Computed density and volume per atom for a set of crystals that contain bismuth

We calculated the density and volume per atom of 15 crystals that contain bismuth with SevenNet-l3i5+D3(BJ), using SevenNet, and the results are collected in the following table. The mean atomic mass listed in the table follows from the composition and requires no calculation.

```
crystal	structure	density (g/cm³)	mean atomic mass (u)	volume per atom (Å³)
LaAl2BiO6	P4_2/mcm	7.64	49.8	10.83
Y2NbBiO7	Imma	6.37	53.8	14.03
Y4NbBi2SbO14	C2/m	6.54	55.1	13.99
AlBiO3	R3c	8.56	56.8	11.01
BiSbO4	Cmmm	7.63	65.8	14.31
Na3Bi	Fm-3m	4.45	69.5	25.93
Bi2SeO5	Aem2	7.51	72.1	15.95
BiOF	R-3m	8.76	81.3	15.42
BiOF	Pbcm	9.07	81.3	14.89
AgBiSCl2	Cmcm	5.92	84.0	23.55
BiSCl	Pnma	6.03	92.2	25.39
CaMg2Bi2	P-3m1	5.75	101.3	29.27
Bi2Sb2Te2Se3S	Cm	6.97	118.6	28.25
BiTeCl	P6_3mc	6.38	124.0	32.27
BiSbTe2	P3m1	7.48	146.5	32.51
```

The data suggest that the volume per atom is generally larger in crystals whose mean atomic mass is higher. Not all crystals follow this pattern. The mean atomic mass is higher for BiOF (R-3m) (81.3 u) than for Na3Bi (69.5 u), whereas the volume per atom of BiOF (R-3m) (15.42 Å³) is smaller than that of Na3Bi (25.93 Å³).